Computed maximum gap near the Fermi level and distance to the site's neighbours of point defects in crystals that contain magnesium

The table lists the maximum gap near the Fermi level and distance to the site's neighbours of 7 point defects in crystals that contain magnesium, calculated with PBEsol in VASP 6.6.1.

```
crystal,crystal structure,defect,max. gap near the Fermi level (eV),mean distance to neighbours (Å)
BaMg2P2,P-3m1,25% Rb,1.24,3.3080
Mg4TeS3,P3m1,8.33% Cl,1.18,2.6510
MgAl2C2,P-3m1,8.33% P,1.56,2.3627
MgZn2O3,R3,"Sn-doped, cell of 24 atoms",1.10,2.2713
Mg3Al2O6,R3m,16.7% N,1.43,2.0138
MgZnO2,Cm,"Ga-doped, cell of 36 atoms",1.80,1.8926
MgAlInO4,R3m,"Si-doped, cell of 28 atoms",2.40,1.7716
```

Of all entries, BaMg2P2 with 25% Rb has the largest distance to the site's neighbours and Si-doped MgAlInO4 the smallest: 3.3080 Å and 1.7716 Å. In most cases, the crystal with the larger distance to the site's neighbours has the smaller maximum gap near the Fermi level. BaMg2P2 with 25% Rb and Sn-doped MgZn2O3 go against this. BaMg2P2 with 25% Rb has the larger distance to the site's neighbours (3.3080 Å against 2.2713 Å), yet its maximum gap near the Fermi level is larger: 1.24 eV against 1.10 eV.